## Density of states near the Fermi level and work function calculated for films with (110) faces

We calculated the density of states near the Fermi level and work function of 8 films with (110) faces with PBE+D3(BJ) in GPAW 26.7.0. The table gives the values. All structures used here had first been relaxed with PBEsol.

| crystal | crystal structure | film | DOS within 0.2 eV of the Fermi level (states/eV per atom) | work function (eV) |
|---|---|---|---|---|
| Ca(110) | fcc | 5.8 Å | 1.620 | 2.82 |
| Ba3Sr(110) | Fm-3m | 13.7 Å | 1.413 | 2.45 |
| Al2Cu(110) | Pmmm | 8.7 Å | 0.412 | 4.25 |
| Ga2In3N5(110) | – | 8 Å, Ga at the surface | 0.287 | 5.17 |
| Mg2Sn(110) | antifluorite | 7.1 Å | 0.253 | 4.11 |
| InN(110) | – | 8 Å, In at the surface | 0.239 | 4.43 |
| MgAgSb(110) | half-Heusler | 6.9 Å | 0.227 | 4.38 |
| BeAlB(110) | half-Heusler | 8.7 Å | 0.110 | 4.53 |

On the whole, the work function was smaller where the density of states near the Fermi level was higher, although the tendency was not strict. The tendency did not hold for Ga2In3N5(110) and MgAgSb(110). Although the density of states near the Fermi level of Ga2In3N5(110) was higher (0.287 states/eV per atom, compared with 0.227 states/eV per atom), its work function came out larger (5.17 eV, compared with 4.38 eV). Ca(110) gave the highest density of states near the Fermi level of all the crystals listed (1.620 states/eV per atom), and BeAlB(110) gave the lowest density of states near the Fermi level (0.110 states/eV per atom).